For 7 crystals of three elements the calculated transverse speed of sound, elastic constant C11 and longitudinal speed of sound are given below. The calculations used PET-OMat-S and were run in UPET. The mean atomic masses were worked out from the formulas alone.

| crystal | structure | transverse speed of sound (km/s) | mean atomic mass (u) | C11 (GPa) | longitudinal speed of sound (km/s) |
|---|---|---|---|---|---|
| W2MoO9 | P4/mmm | 4.69 | 51 | 572.47 | 8.05 |
| V6CoRh | Pm-3 | 3.56 | 58 | 374.46 | 6.65 |
| Nb2Co3Ru | P6_3/mmc | 3.00 | 77 | 360.11 | 5.90 |
| MnAs2O6 | P-31m | 3.59 | 33 | 311.63 | 6.56 |
| CoNi6Pt | P4/mmm | 2.87 | 76 | 277.39 | 5.43 |
| ZnPd4Pb | P-6m2 | 1.36 | 116 | 175.53 | 3.66 |
| Al5In3Au4 | P-42m | 1.69 | 106 | 107.77 | 3.65 |

Crystals with a higher longitudinal speed of sound tend to have a higher elastic constant C11 as well, though not in every case. The tendency does not hold for MnAs2O6 and Nb2Co3Ru. Although MnAs2O6 has the higher longitudinal speed of sound, 6.56 km/s compared with 5.90 km/s, its elastic constant C11 of 311.63 GPa is lower than the 360.11 GPa of Nb2Co3Ru. W2MoO9 has the highest elastic constant C11 here, at 572.47 GPa, and Al5In3Au4 the lowest, at 107.77 GPa.